We calculated the Poisson's ratio and mean nearest-neighbour distance of 11 crystals of three elements with SevenNet-l3i5+D3(BJ), using SevenNet 0.13.0. The table collects the results.

```
crystal,Poisson's ratio,mean nearest-neighbour distance (Å)
KTaO3 (cubic perovskite),0.246,2.17
HfTiCl8 (P2),0.259,2.32
Cs3MgCl5 (I4/mcm),0.265,2.85
ScTaS6 (Pm),0.277,2.29
HfTiI8 (P2),0.278,2.71
HfTiBr8 (P2),0.292,2.49
ZnSn2O3 (Cmm2),0.294,2.09
YTaBr8 (P2),0.307,2.56
ZrHfO4 (Cmmm),0.313,2.09
Sn2I3Br (P3m1),0.336,3.12
ZrHfO4 (I4_1/a),0.353,2.06
```

The Poisson's ratio ranges from 0.246 for KTaO3 up to 0.353 for ZrHfO4 (I4_1/a). The Poisson's ratio and the mean nearest-neighbour distance vary here without any clear connection.